For 15 crystals of space group Imm2 that contain oxygen, band gaps were computed. The method was HSE06@PBE, and the program was GPAW 26.7.0. The table shows the results. Before these calculations, the structures had been relaxed with PBEsol. The mean atomic mass comes from the formula, not from the calculations.

| crystal | mean atomic mass (u) | band gap (eV) |
|---|---|---|
| BaSrZr2O6 | 50 | 5.42 |
| Sr2Ca2Sb2O | 74 | 1.59 |
| MgZnCdO3 | 42 | 2.31 |
| Mg2Zn2SiGeO8 | 29 | 4.47 |
| Ta2AlRhO8 | 52 | 2.81 |
| Sr2Ca2As2O | 60 | 1.91 |
| Sr2Ca2Bi2O | 98 | 1.49 |
| SiSnC2O8 | 25 | 4.22 |
| NaNO2 | 17 | 4.40 |
| SiGeSnCO8 | 30 | 3.85 |
| Sn2Pb4P2O13 | 64 | 1.99 |
| BaCaSn2O6 | 51 | 3.21 |
| Cd3Pb5O8 | 94 | 2.29 |
| Si2GeSnO8 | 31 | 4.47 |
| Nb2Sn2Pb4O13 | 70 | 2.46 |

The band gap is largest for BaSrZr2O6 (5.42 eV) and smallest for Sr2Ca2Bi2O (1.49 eV). Where the mean atomic mass is higher, the band gap is mostly smaller.

BaSrZr2O6 and SiSnC2O8 break the trend. The mean atomic mass is higher for BaSrZr2O6 (50 u) than for SiSnC2O8 (25 u). The band gap is larger for BaSrZr2O6 (5.42 eV) than for SiSnC2O8 (4.22 eV). In the series Sr2Ca2As2O 1.91 eV, Sr2Ca2Sb2O 1.59 eV, Sr2Ca2Bi2O 1.49 eV, one element changes down its group. The band gap falls at every step. 4 crystals contain silicon. Their mean band gap is 4.25 eV. For the others it is 2.72 eV.